Mean nearest-neighbour distance and band gap for a set of crystals with the wurtzite structure

This table lists the mean nearest-neighbour distance and band gap of 7 crystals with the wurtzite structure, which I calculated with mBEEF in VASP. The mean atomic mass follows from the chemical formula alone, so it is not a computed result.

```
crystal  mean nearest-neighbour distance (Å)  band gap (eV)  mean atomic mass (u)
SiC                                     1.88            2.8                    20
BP                                      1.95            1.4                    21
SiGe                                    2.39            1.0                    50
CdS                                     2.56            1.9                    72
CdSe                                    2.67            1.3                    96
CdTe                                    2.85            1.1                   120
HgSe                                    2.68            0.0                   140
```

As a rule, the mean nearest-neighbour distance is larger where the mean atomic mass is higher, though not in every case. Against this tendency, the mean nearest-neighbour distance of HgSe (2.68 Å) is smaller than that of CdTe (2.85 Å), although HgSe has a higher mean atomic mass (140 u against 120 u). The mean nearest-neighbour distance rises at each step along CdS 2.56 Å, CdSe 2.67 Å, CdTe 2.85 Å, where one element moves down its group.